I run PBE calculations in GPAW for 7 crystals of space group P31m that contain oxygen, and the table shows the resulting effective electron mass, mean nearest-neighbour distance, formation energy and lattice parameter c.

| crystal | electron mass (mₑ) | mean nearest-neighbour distance (Å) | formation energy (eV/atom) | c (Å) |
|---|---|---|---|---|
| Lu2Y3AlO9 | 0.442 | 2.07 | −3.37 | 6.0396 |
| LuY3Al2O9 | 0.412 | 2.03 | −3.22 | 6.4131 |
| Mg5ZnO6 | 0.330 | 1.99 | −2.42 | 5.1699 |
| MgZn5O6 | 0.191 | 2.00 | −1.62 | 5.2766 |
| K6SO5 | 0.739 | 2.18 | −1.02 | 5.2447 |
| Na2SO | 0.490 | 2.06 | −1.01 | 4.8392 |
| Na2SeO | 0.418 | 2.11 | −0.96 | 4.9522 |

I see a tendency for the mean nearest-neighbour distance to be larger in crystals whose effective electron mass is larger. Compare Na2SO with Na2SeO. The effective electron mass is 0.490 mₑ for Na2SO and 0.418 mₑ for Na2SeO. The mean nearest-neighbour distance is 2.06 Å and 2.11 Å. So Na2SO has the larger effective electron mass and yet the smaller mean nearest-neighbour distance. Mg5ZnO6 has the smallest mean nearest-neighbour distance, 1.99 Å, and K6SO5 the largest, 2.18 Å.